# Crystals of two elements, calculated band gaps

Below are calculated values of the band gaps for 8 crystals of two elements. The method throughout was mTASK, run in VASP 6.6.1. Before these calculations, all structures were relaxed with r2SCAN+rVV10. Mean atomic masses are worked out from the formulae alone and are not part of the computed results.

```json
[
  {"crystal": "PbO", "structure": "P4/nmm", "mean atomic mass (u)": 112, "band gap (eV)": 2.49},
  {"crystal": "BN", "structure": "P-6m2", "mean atomic mass (u)": 12, "band gap (eV)": 6.32},
  {"crystal": "CO2", "structure": "rutile", "mean atomic mass (u)": 15, "band gap (eV)": 9.74},
  {"crystal": "GeS", "structure": "Pnma", "mean atomic mass (u)": 52, "band gap (eV)": 1.80},
  {"crystal": "GaS", "structure": "R-3m", "mean atomic mass (u)": 51, "band gap (eV)": 2.93},
  {"crystal": "MoTe2", "structure": "P6_3/mmc", "mean atomic mass (u)": 117, "band gap (eV)": 1.15},
  {"crystal": "MoTe2", "structure": "P6_3mc", "mean atomic mass (u)": 117, "band gap (eV)": 1.15},
  {"crystal": "AlS", "structure": "R-3m", "mean atomic mass (u)": 30, "band gap (eV)": 2.60}
]
```

There is a general tendency in the table for a higher mean atomic mass to go with a smaller band gap, although it does not hold for every pair. PbO goes against this: its mean atomic mass is higher than that of GeS (112 u against 52 u), yet its band gap is larger (2.49 eV against 1.80 eV).